**Formation energy, birefringence, refractive index and volume per atom of crystals of space group I4mm**

We calculated the formation energy, birefringence, refractive index and volume per atom of 7 crystals of space group I4mm with PBEsol. The calculations used VASP. The table gives the results.

| crystal | formation energy (eV/atom) | birefringence, extraordinary less ordinary index | long-wavelength refractive index | volume per atom (Å³) |
|---|---|---|---|---|
| Hg2IF | -0.713 | 0.515 | 2.449 | 29.02 |
| Cs2TeBrCl5 | -1.364 | 0.047 | 1.876 | 32.30 |
| Sr4H4BrCl3 | -1.598 | 0.003 | 1.952 | 19.39 |
| CsRb3I2Br2 | -1.733 | -0.009 | 1.800 | 38.80 |
| Cs2NaLaBr5Cl | -2.017 | -0.013 | 1.748 | 36.86 |
| HfSnPb2O6 | -2.084 | -0.069 | 2.445 | 13.85 |
| BaCaTiO4 | -3.081 | -0.046 | 2.289 | 13.84 |

The refractive index largely runs against the volume per atom. Crystals with a larger volume per atom mostly show a lower refractive index. An exception is Hg2IF. Its volume per atom of 29.02 Å³ is larger than the 13.84 Å³ of BaCaTiO4. Its refractive index of 2.449 is higher than the 2.289 of BaCaTiO4.